The bulk moduli shown here for 9 crystals of space group R-3m were not measured but calculated, with LDA as implemented in the unnamed code. Values of the mean atomic mass were taken from the chemical formula and did not come from the calculations.

\begin{tabular}{lrr}
\hline
crystal & bulk modulus (GPa) & mean atomic mass (u) \\
\hline
PtAu & 249 & 196.03 \\
Re & 405 & 186.21 \\
PtCu & 249 & 129.31 \\
In2Te3 & 49 & 122.49 \\
TiS & 154 & 39.96 \\
Ti2C & 150 & 35.91 \\
NiO2 & 27 & 30.23 \\
Mg & 40 & 24.30 \\
Li & 15 & 6.94 \\
\hline
\end{tabular}

Crystals with a higher mean atomic mass generally also had a higher bulk modulus. This did not hold for PtAu and Re. The mean atomic mass of PtAu, 196.03 u, exceeded that of Re, 186.21 u, but the bulk modulus of PtAu was lower, at 249 GPa against 405 GPa. Among these crystals, Li had the lowest bulk modulus (15 GPa) and Re the highest (405 GPa).